Calculated mean nearest-neighbour distance and formation energy of crystals of space group P2_1

For 18 crystals of space group P2_1, the mean nearest-neighbour distance and formation energy come from calculations with MACE-MPA-0 in MACE. The table collects them.

| crystal | mean nearest-neighbour distance (Å) | formation energy (eV/atom) |
|---|---|---|
| InNi2Sb | 2.5908 | −0.0357 |
| Ru2SiC | 2.0833 | 0.0974 |
| Ba2SiGeO6 | 1.8776 | −2.7788 |
| TiSiO4 | 1.6575 | −3.0437 |
| CsSbH2O4 | 1.5252 | −1.4535 |
| HfNbO4 | 2.0773 | −3.0981 |
| NbGaSi2 | 2.6088 | −0.1594 |
| InSn2 | 3.0555 | 0.0361 |
| Co2SiGe | 2.3402 | −0.3911 |
| Al2CoNi | 2.4041 | −0.5448 |
| Al2CoPt | 2.4501 | −0.7533 |
| ZrNbO4 | 2.0888 | −3.0256 |
| CoPdGe2 | 2.4094 | −0.2258 |
| TiNbO4 | 2.0365 | −2.8619 |
| Ru2SiPb | 2.4891 | 0.0463 |
| Al2CoIr | 2.4365 | −0.6340 |
| MnCoSiGe | 2.3361 | −0.3236 |
| ZrTiO4 | 1.9970 | −3.2969 |

The formation energy ranges from −3.2969 eV/atom for ZrTiO4 to 0.0974 eV/atom for Ru2SiC. The mean nearest-neighbour distance and the formation energy tend to rise together. A larger mean nearest-neighbour distance usually comes with a higher formation energy. Compare Al2CoPt with Ru2SiC. The mean nearest-neighbour distance is 2.4501 Å for Al2CoPt and 2.0833 Å for Ru2SiC. The formation energy is −0.7533 eV/atom for Al2CoPt and 0.0974 eV/atom for Ru2SiC, so it is lower for the crystal with the larger mean nearest-neighbour distance. HfNbO4 and CsSbH2O4 form one more exception. The mean nearest-neighbour distance is larger for HfNbO4 (2.0773 Å) than for CsSbH2O4 (1.5252 Å). The formation energy, however, is lower for HfNbO4. It is −3.0981 eV/atom, compared with −1.4535 eV/atom for CsSbH2O4. A similar mean nearest-neighbour distance does not mean a similar formation energy. Ru2SiC has 2.0833 Å and ZrNbO4 has 2.0888 Å, but their formation energies are 0.0974 eV/atom and −3.0256 eV/atom. The series TiNbO4 −2.8619 eV/atom, ZrNbO4 −3.0256 eV/atom, HfNbO4 −3.0981 eV/atom replaces one element by the next one down its group. The formation energy decreases at every step.